For 6 crystals that contain cobalt, the table gives the Poisson's ratio and density. These are calculated values, obtained with PBEsol in GPAW.

```
crystal,structure,Poisson's ratio,density (g/cm³)
AlCo3C,Pm-3m,0.289,7.1
CoNiPt2,I4/mmm,0.300,16.3
Al3Co,P4/mmm,0.362,4.2
Co2P,antifluorite,0.297,7.4
CoNiSn2,P4/mmm,0.425,9.7
TaCo3,Cu3Au type,0.267,12.8
```

The density spans from 4.2 g/cm³ for Al3Co to 16.3 g/cm³ for CoNiPt2. In this table there is no clear relation between the Poisson's ratio and the density.